Calculated electron mean free path at 300 K, c-axis phonon-limited resistivity at 300 K, minimum optical phonon frequency and volume per atom across crystals that contain rhenium

Below are 9 crystals that contain rhenium. For each one the table gives the electron mean free path at 300 K, c-axis phonon-limited resistivity at 300 K, minimum optical phonon frequency and volume per atom, as calculated with PBEsol in the unnamed code.

| crystal | electron mean free path at 300 K (nm) | c-axis phonon-limited resistivity at 300 K (μΩ cm) | min. optical phonon at Γ (cm⁻¹) | volume per atom (Å³) |
|---|---|---|---|---|
| Re2W3 (R-3m) | 5 | 15.6 | 113.13 | 15.3 |
| TaReMoP3 (P-6) | 7 | 25.8 | 132.84 | 14.4 |
| Pt3Re (I4/mmm) | 8 | 19.0 | 119.80 | 14.7 |
| Ta2Re3 (R-3m) | 7 | 13.3 | 140.60 | 15.7 |
| TiTaRe2 (P4mm) | 13 | 10.2 | 114.41 | 15.4 |
| ReW3 (P4_2/mmc) | 3 | 41.1 | 87.40 | 15.6 |
| ReO3 (P6_322) | 17 | 12.6 | 197.50 | 11.3 |
| NbRe2 (CdI2 type) | 4 | 16.2 | 106.91 | 15.4 |
| TaRe2 (CdI2 type) | 5 | 15.7 | 128.34 | 15.5 |

- The highest minimum optical phonon frequency in the table belongs to ReO3 (197.50 cm⁻¹). The lowest minimum optical phonon frequency belongs to ReW3 (87.40 cm⁻¹).
- There is a general tendency for the electron mean free path at 300 K to be longer in crystals whose minimum optical phonon frequency is higher.
- Counterexample: TaReMoP3, minimum optical phonon frequency 132.84 cm⁻¹, electron mean free path at 300 K 7 nm, against TiTaRe2, minimum optical phonon frequency 114.41 cm⁻¹, electron mean free path at 300 K 13 nm. The minimum optical phonon frequency is higher for TaReMoP3, the electron mean free path at 300 K shorter.
- The minimum optical phonon frequency of Re2W3 is 113.13 cm⁻¹, almost the same as the 114.41 cm⁻¹ of TiTaRe2. Their electron mean free path at 300 K values are clearly apart, though, at 5 nm and 13 nm.